## Results for crystals of space group P-3m1: densities of states near the Fermi level

We calculate the densities of states near the Fermi level of 9 crystals of space group P-3m1 with RPBE in Quantum ESPRESSO 7.5, and the table below gives the results. A relaxation with PBEsol provides the crystal structures for these calculations. We add the mean atomic mass from the formula. It is not a result of the calculations.

```
crystal   mean atomic mass (u)  DOS within 0.2 eV of the Fermi level (states/eV per atom)
LaGe2Sn2                104.32                                                       0.57
LaCd2Ge2                101.80                                                       0.47
ZrHf2WN4                 86.01                                                       0.44
LaAl2Ge2                 67.63                                                       0.36
LaMg2Ge2                 66.56                                                       0.54
ZrWMo2N4                 65.37                                                       0.38
SrAl2Ge2                 57.37                                                       0.11
CaAl2Ge2                 47.86                                                       0.11
ZrTi2N3                  38.16                                                       0.36
```

Crystals with a higher density of states near the Fermi level mostly have a higher mean atomic mass as well. LaMg2Ge2 and ZrHf2WN4 go against this tendency. The density of states near the Fermi level of LaMg2Ge2 is higher (0.54 states/eV per atom against 0.44 states/eV per atom), yet its mean atomic mass is lower (66.56 u against 86.01 u). Among the crystals that contain aluminium, 3 in all, the mean density of states near the Fermi level is 0.19 states/eV per atom. For the rest it is 0.46 states/eV per atom.